The following table gives outward shift of the neighbours, defect formation energy and maximum shift of a host atom for 15 arsenic vacancies. Each value is a calculated one. The method is MACE-MPA-0, and the program is MACE 0.3.16.

```
crystal     crystal structure                                                               defect  mean outward shift of neighbours (Å)  defect formation energy (eV)  max. shift of a host atom (Å)
Al5GaAs6                 P3m1                           As vacancy (site 6 of 6), cell of 35 atoms                                −0.342                          3.30                            0.5
GaAlAs2                   R3m                          As vacancy (next to 4 Ga), cell of 31 atoms                                −0.372                          2.79                            0.6
LaAs                rock salt                                         As vacancy, cell of 53 atoms                                 0.160                          2.67                            0.2
Al2Ga2As3P               P3m1                 As vacancy (next to 1 Al and 3 Ga), cell of 31 atoms                                −0.167                          2.99                            0.3
AlGa2As3                 P3m1                          As vacancy (next to 4 Ga), cell of 23 atoms                                −0.372                          2.78                            0.6
Al5Sb3As2               I-4m2                                         As vacancy, cell of 29 atoms                                −0.451                          3.32                            0.5
FeAsS                  P2_1/c                                         As vacancy, cell of 35 atoms                                 0.070                          2.15                            0.1
In2CdSiAs4              I-42m                                         As vacancy, cell of 31 atoms                                −0.452                          2.03                            0.6
Ga5In2As7                  Cm                           As vacancy (site 2 of 7), cell of 27 atoms                                −0.421                          2.35                            1.0
K4BeAsP                   R3m                                         As vacancy, cell of 27 atoms                                −0.215                          3.21                            0.2
In4Sb2AsP                 R3m                                         As vacancy, cell of 31 atoms                                −0.474                          1.45                            1.1
Al3As2P                  C222                           As vacancy (site 2 of 3), cell of 23 atoms                                −0.312                          3.50                            0.3
Ca2AuAs                  Immm  As vacancy, −3% biaxial strain in the (110) plane, cell of 31 atoms                                −0.045                          2.19                            0.1
AlBAs2                  P-4m2                                         As vacancy, cell of 31 atoms                                 0.129                          1.98                            0.6
GaIn5As2P4                 Cm                          As vacancy (next to 4 In), cell of 23 atoms                                −0.266                          1.95                            0.6
```

Crystals with a larger maximum shift of a host atom mostly have a smaller outward shift of the neighbours. An exception is the As vacancy in AlBAs2. Its maximum shift of a host atom of 0.6 Å is larger than the 0.3 Å of the As vacancy in Al3As2P. Its outward shift of the neighbours of 0.129 Å is larger than the −0.312 Å of the As vacancy in Al3As2P. The 4 crystals that contain indium have a mean outward shift of the neighbours of −0.403 Å. The others have a mean of −0.174 Å. Of all crystals here, the As vacancy in LaAs has the largest outward shift of the neighbours, with 0.160 Å. At the other end is the As vacancy in In4Sb2AsP, with −0.474 Å. The defect energies assume neutral defects. Atoms are exchanged with the pure elements.